**Computed maximum shift of a host atom and gap between filled and empty levels in point defects in crystals that contain sulfur**

The table below lists the maximum shift of a host atom and gap between filled and empty levels of 16 point defects in crystals that contain sulfur, all calculated with rev-vdW-DF2 in VASP 6.6.1.

| crystal | crystal structure | defect | max. shift of a host atom (Å) | gap between filled and empty levels (eV) |
|---|---|---|---|---|
| Hf2SeS3 | P3m1 | S-on-Se antisite, cell of 24 atoms | 0.02 | 0.66 |
| Mo2TeSeS2 | P3m1 | Se vacancy, cell of 23 atoms | 0.04 | 0.00 |
| TaReMo2S8 | Pmm2 | S vacancy (site 2 of 4), cell of 23 atoms | 0.05 | 0.46 |
| Mo4Te6SeS | P3m1 | Te vacancy (site 6 of 6), cell of 35 atoms | 0.05 | 0.00 |
| WMoSeS3 | R3m | W-on-Se antisite, cell of 24 atoms | 0.09 | 0.00 |
| Ge3SnS4 | Pm | Ge-on-Sn antisite, cell of 32 atoms | 0.11 | 1.07 |
| MoS2 | R3m | Mo-on-S antisite (site 2 of 2), −1% biaxial strain in the (0001) plane, cell of 36 atoms | 0.11 | 0.07 |
| Al2SeS | P-6m2 | S vacancy, cell of 31 atoms | 0.15 | 0.67 |
| W4Se7S | P3m1 | S-on-W antisite (site 1 of 4), cell of 36 atoms | 0.16 | 0.00 |
| W2Te2SeS | P3m1 | W-on-Te antisite (site 2 of 2), cell of 24 atoms | 0.16 | 0.00 |
| MnPS3 | C2/m | H interstitial, cell of 31 atoms | 0.33 | 0.00 |
| W2TeSeS2 | P3m1 | W vacancy (next to 3 S and 3 Te), cell of 23 atoms | 0.34 | 0.00 |
| HfSnS4 | P3m1 | S vacancy (site 1 of 4), cell of 23 atoms | 0.66 | 0.60 |
| Mo2TeS3 | P3m1 | S interstitial, cell of 25 atoms | 1.30 | 0.00 |
| NiPS3 | C2/m | C interstitial, cell of 31 atoms | 1.51 | 0.00 |
| MoSeS | P-6m2 | S interstitial, cell of 25 atoms | 1.53 | 0.37 |

There is no evident connection here between the maximum shift of a host atom and the gap between filled and empty levels. At one end of the range stands the S interstitial in MoSeS, with a maximum shift of a host atom of 1.53 Å, and at the other the S-on-Se antisite in Hf2SeS3, with 0.02 Å.